## Crystals that contain zirconium, calculated formation energy, volume per atom and density

Using VASP with PBEsol, we computed the formation energy, volume per atom and density of 7 crystals that contain zirconium. The table gives the values. The mean atomic mass was not a result of the calculations. It follows from the formula.

| crystal | structure | mean atomic mass (u) | formation energy (eV/atom) | volume per atom (Å³) | density (g/cm³) |
|---|---|---|---|---|---|
| Ca2Zr2Ni3O8 | I4/mmm | 38 | -2.039 | 11.950 | 5.249 |
| ZrTiZn2O6 | C2/m | 37 | -2.519 | 12.397 | 4.900 |
| Mg2ZrTiO6 | Pmm2 | 28 | -2.848 | 13.170 | 3.577 |
| Ba3ZrNb2O9 | Cmmm | 56 | -3.142 | 13.863 | 6.652 |
| ZrTaPd2Si4 | Pm | 75 | -0.475 | 15.579 | 7.959 |
| ZrHf2IrSi4 | Pm | 94 | -0.719 | 15.982 | 9.776 |
| ZrPtGe3S7 | I4mm | 61 | -0.295 | 22.042 | 4.574 |

The density ranged from 3.577 g/cm³ for Mg2ZrTiO6 to 9.776 g/cm³ for ZrHf2IrSi4. There was a general trend in the table for the density to be higher when the mean atomic mass was higher.

ZrPtGe3S7 and Ca2Zr2Ni3O8 went against the tendency. The mean atomic mass was higher for ZrPtGe3S7 (61 u) than for Ca2Zr2Ni3O8 (38 u), while the density of ZrPtGe3S7 (4.574 g/cm³) was lower than that of Ca2Zr2Ni3O8 (5.249 g/cm³). ZrPtGe3S7 came out less dense than Ca2Zr2Ni3O8 despite its heavier atoms. The reason was its larger volume per atom, 22.042 Å³ compared with 11.950 Å³. We split the table into the 4 crystals that contain oxygen and the rest. Their mean densities were 5.095 g/cm³ and 7.436 g/cm³.